# Mean nearest-neighbour distance and density of crystals of space group P-6m2

PBEsol calculations performed in the unnamed code provide the mean nearest-neighbour distance and density of the 13 crystals of space group P-6m2 collected here. The mean atomic mass listed in the table is obtained from the formula and does not depend on the calculations.

| crystal | mean atomic mass (u) | mean nearest-neighbour distance (Å) | density (g/cm³) |
|---|---|---|---|
| CuPt3 | 162 | 2.65 | 18.8 |
| Ta2WN3 | 98 | 2.20 | 15.6 |
| Cu5Pt3 | 113 | 2.41 | 13.8 |
| ScZrHg6 | 167 | 3.00 | 13.5 |
| InPd4 | 108 | 2.71 | 11.3 |
| Zr2TaNbN4 | 64 | 2.21 | 9.6 |
| Nb2MoN3 | 54 | 2.19 | 8.6 |
| ZrTi3N4 | 36 | 2.14 | 6.1 |
| Li2TaNbP2F2 | 48 | 2.24 | 6.1 |
| Ti12GaIn2Sn | 62 | 2.85 | 6.1 |
| ScInN2 | 47 | 2.15 | 5.6 |
| Ti2SeS | 52 | 2.48 | 5.6 |
| ZrGaP2F | 48 | 2.34 | 4.2 |

Mean atomic mass and mean nearest-neighbour distance are positively correlated in this set: crystals whose mean atomic mass is higher mostly have a larger mean nearest-neighbour distance. Compared with Ti2SeS, Ta2WN3 combines a higher mean atomic mass (98 u versus 52 u) with a smaller mean nearest-neighbour distance (2.20 Å versus 2.48 Å), contrary to the tendency stated above. The mean nearest-neighbour distance ranges from 2.14 Å for ZrTi3N4 to 3.00 Å for ScZrHg6.